The 12 sheets that contain sulfur in the following table are characterised by their effective electron mass, band gap and electron affinity, each value being the result of a calculation with LDA in GPAW. The crystal structures used here had been relaxed beforehand with r2SCAN+D3(BJ).

```
crystal           form  electron mass (mₑ)  band gap (eV)  electron affinity (eV)
Zr2Se3S   single layer               0.370          0.399                   5.497
ZrSeS         2 layers               0.545          0.591                   5.503
Hf3Se5S   single layer               0.340          0.622                   5.246
WSeS          4 layers               0.557          0.892                   3.829
Hf3SeS5       2 layers               0.407          0.897                   5.482
PtSnS4        2 layers               0.479          0.899                   5.298
MoS2          5 layers               0.680          0.941                   4.635
InS           3 layers               0.200          1.041                   5.005
HfS2      single layer               0.417          1.152                   5.382
BiSbS2I2      2 layers               0.290          1.495                   4.177
WS2       single layer               0.314          1.829                   4.102
GaS           2 layers               0.516          1.991                   3.966
```

In this table the band gap does not follow the effective electron mass in any evident manner. Of the crystals listed, MoS2 has the largest effective electron mass, 0.680 mₑ, and InS the smallest, at 0.200 mₑ.